Overview of the calculated maximum atomic spin moment and substitution energy of point defects in crystals that contain tellurium

For 17 point defects in crystals that contain tellurium, the maximum atomic spin moment and substitution energy were calculated with PBE. The calculations were performed with GPAW, and the results are collected in the table.

```
crystal,crystal structure,defect,max. spin moment of an atom (μB),substitution energy (eV)
Bi3SbTe6,–,"Mn-doped, sheet, cell of 20 atoms",3.660,0.67
CoTe2,Pnnm,"Cu-doped, cell of 24 atoms",0.001,0.53
MnZn2Te3,Imm2,"Bi-doped, cell of 36 atoms",4.053,1.90
MnTe,NiAs type,"Zn-doped, −3% biaxial strain in the (0001) plane, cell of 36 atoms",3.865,0.18
Na2Te,Pnma,"P-doped, cell of 24 atoms",0.236,2.65
MgTe2,Pa-3,"I-doped, cell of 24 atoms",0.276,0.12
ZnCdTe2,P3m1,"Mn-doped, cell of 36 atoms",4.120,0.69
MnPTe3,–,"Ge-doped, sheet, cell of 30 atoms",3.767,-0.62
Cs2Na2TeS,P4mm,"Sb-doped, cell of 24 atoms",0.247,2.47
CrTe,rock salt,"Fe-doped, cell of 32 atoms",3.437,0.76
PtTe2,–,"Ta-doped, sheet, cell of 36 atoms",0.385,0.99
KBiTe2,R-3m,"P-doped, −0.8% biaxial strain in the (0001) plane, cell of 28 atoms",0.052,1.86
MgTe,wurtzite,"Bi-doped, −0.5% biaxial strain in the (0001) plane, cell of 36 atoms",0.201,2.66
SrZrAg2Te4,Cmm2,"Ca-doped, cell of 32 atoms",0.136,-2.19
Al4Te2SeS,Pm,"As-doped, cell of 32 atoms",0.208,1.87
BiSbTe2Se,–,"As-doped, sheet, cell of 20 atoms",0.105,1.12
Zn6TeS5,P3m1,"Sb-doped, cell of 36 atoms",0.262,3.02
```

Of the crystals listed, Mn-doped ZnCdTe2 has the largest maximum atomic spin moment (4.120 μB) and Cu-doped CoTe2 the smallest maximum atomic spin moment (0.001 μB). For the crystals in the table, the substitution energy gives no clear indication of the maximum atomic spin moment. Bi-doped MnZn2Te3 and As-doped Al4Te2SeS have nearly the same substitution energy (1.90 eV and 1.87 eV), but their maximum atomic spin moments differ clearly (4.053 μB and 0.208 μB). A mean maximum atomic spin moment of 3.895 μB is obtained for the 3 crystals that contain manganese, compared with 0.952 μB for the rest. Defect energies are reported for neutral defects, with atoms exchanged with the pure elements.